## Band gaps of crystals of space group Immm that contain oxygen

The table gives the band gaps calculated for 15 crystals of space group Immm that contain oxygen. The calculations were performed with VASP at the r2SCAN level. The structures used here were obtained from a preceding relaxation with PBE. The mean atomic mass was obtained from the formula and not from the calculations.

| crystal | band gap (eV) | mean atomic mass (u) |
|---|---|---|
| CoH4Cl2O2 | 1.7 | 18 |
| TiSi3O8 | 2.2 | 22 |
| Si3SnO8 | 3.8 | 28 |
| V3CrO8 | 0.0 | 28 |
| TiSi2SnO8 | 2.3 | 29 |
| Ti2TaVO8 | 0.3 | 38 |
| TiRu3O8 | 0.0 | 40 |
| Sr2CuO3 | 0.0 | 48 |
| Y2TaNbO8 | 2.7 | 48 |
| La3Ti2N3O4 | 1.3 | 52 |
| Hf2TiO6 | 2.0 | 56 |
| Hf2GeSnO8 | 2.5 | 56 |
| La3Mo2N3O4 | 0.0 | 60 |
| ZrHf3O8 | 4.2 | 63 |
| HfTa3O8 | 0.0 | 71 |

The 3 crystals that contain tin have a mean band gap of 2.9 eV, compared with 1.2 eV for the others. No clear relation between the mean atomic mass and the band gap is apparent in this table.